## Crystals that contain zirconium and their Poisson's ratio, density and volume per atom

Below you will find 14 crystals that contain zirconium. Their Poisson's ratio, density and volume per atom were computed with MACE-MPA-0+D3(BJ) in MACE.

```
crystal       structure  Poisson's ratio  density (g/cm³)  volume per atom (Å³)
ZrPtS4             P3m1             0.30             5.57                20.580
ZrHfBr6Cl2           P1             0.25             4.38                31.065
BaZr2PbO6         Fm-3m             0.28             6.94                14.907
Ba2SrZrTi2O9      P-3m1             0.25             5.76                13.319
Zr3Si3N8             R3             0.29             4.82                11.562
ZrSnS4             Imma             0.29             4.07                23.006
Zr2Se3S              Cm             0.22             5.21                23.957
ZrHfO4            P-4m2             0.38             8.17                11.309
Zr2HfSiO8          C222             0.38             5.55                12.893
Zr2SeS3              Cm             0.25             4.35                22.733
Zr2HfSiO8           I-4             0.43             6.60                10.846
ZrPtS4            P-3m1             0.26             5.76                19.920
Zr3Hf3Ge2O16         C2             0.37             7.60                11.013
Zr3HfO8              Cm             0.37             5.34                15.047
```

If you compare pairs of crystals, the one with the larger volume per atom mostly has the lower Poisson's ratio. Not every pair follows this. For ZrSnS4 the volume per atom is 23.006 Å³ and the Poisson's ratio is 0.29. For Ba2SrZrTi2O9 they are 13.319 Å³ and 0.25. So the larger volume per atom here comes with the higher Poisson's ratio.

The volume per atom of BaZr2PbO6 (14.907 Å³) is very close to that of Zr3HfO8 (15.047 Å³). Their Poisson's ratio, 0.28 and 0.37, is clearly different. The highest Poisson's ratio in the table belongs to Zr2HfSiO8 (I-4) (0.43). The lowest Poisson's ratio belongs to Zr2Se3S (0.22). The mean Poisson's ratio is 0.36 for the 6 crystals that contain hafnium and 0.27 for all others.